For 14 crystals of two elements, minimum optical phonon frequency and maximum zone-centre phonon frequency without LO shift were computed at the PET-OMAD-S level with UPET, as listed below.

```
crystal,structure,min. optical phonon at Γ (cm⁻¹),"max. phonon at Γ, no LO shift (cm⁻¹)"
Zr2Cd,I4/mmm,97.9,167.11
TaIr,P4/mmm,132.0,183.22
AuPt7,Fm-3m,87.0,198.33
NbMo4,R-3m,64.2,228.43
CuPt,WC type,93.7,234.40
CuSe,P4_2/mmc,99.9,244.07
BiF3,Fm-3m,-139.4,344.86
Nb3Al8,C2/m,130.0,349.89
OsS2,Pa-3,134.6,451.27
Be2Si,antifluorite,365.4,462.84
MoP2,P6_3/mmc,90.6,537.66
Cr2B,I4/mcm,-141.3,628.45
Ta2C3,Pnma,106.6,1306.38
YC2,I4/mmm,313.7,1639.35
```

Of all entries, YC2 reaches the highest maximum zone-centre phonon frequency without LO shift (1639.35 cm⁻¹), while Zr2Cd has the lowest (167.11 cm⁻¹). Sorting by minimum optical phonon frequency gives no recognizable pattern in maximum zone-centre phonon frequency without LO shift. Where the phonon table shows a negative frequency, read it as imaginary. The structure in that form is not stable.